**Calculated maximum gap near the Fermi level and maximum atomic spin moment of point defects in crystals that contain oxygen**

We collect here the maximum gap near the Fermi level and maximum atomic spin moment of 17 point defects in crystals that contain oxygen. Each value was computed with vdW-DF-C09 using SIESTA. The geometries used here come from an earlier relaxation with PBEsol.

```
crystal	crystal structure	defect	max. gap near the Fermi level (eV)	max. spin moment of an atom (μB)
MnMoO4	P2/c	Ga-doped, cell of 24 atoms	0.224	4.1
SiO2	C222_1	Si vacancy, cell of 35 atoms	2.283	0.8
ScAlCu2O4	P2/m	Cu-on-Al antisite, cell of 32 atoms	1.788	0.6
Na2SeO3	P321	Se vacancy, cell of 35 atoms	1.994	0.6
LaTaO4	C2/c	La vacancy, cell of 23 atoms	3.039	0.6
CaZnO2	P3m1	Cu-doped, cell of 48 atoms	0.996	0.5
MgZn3O4	Pm	12.5% N	1.097	0.5
ScInCdO4	R3m	Cd vacancy, cell of 27 atoms	1.452	0.4
Y2Si2O7	C2/m	Al-doped, cell of 33 atoms	4.745	0.4
AlIn3O6	R3	Al vacancy, cell of 39 atoms	1.659	0.3
TiPbBi2O6	R3	Li interstitial, cell of 31 atoms	0.857	0.3
AlGaO3	R32	Pb-doped, cell of 40 atoms	1.893	0.2
Al2GaInO6	R3	Pb-doped, cell of 40 atoms	1.546	0.2
Mg2TiSiO6	R3	Bi-doped, cell of 40 atoms	1.437	0.2
LiCoO2	R-3m	Li vacancy, cell of 27 atoms	0.844	0.1
ZrO2	I4_1/amd	Y-doped, cell of 30 atoms	3.884	0.1
Mg2SiO4	spinel	12.5% Ga	4.657	0.1
```

The maximum gap near the Fermi level ranges from 0.224 eV for Ga-doped MnMoO4 to 4.745 eV for Al-doped Y2Si2O7. The table shows no clear relation between the maximum gap near the Fermi level and the maximum atomic spin moment. The mean maximum gap near the Fermi level is 3.280 eV over the 4 crystals that contain silicon. Over all other crystals it is 1.636 eV.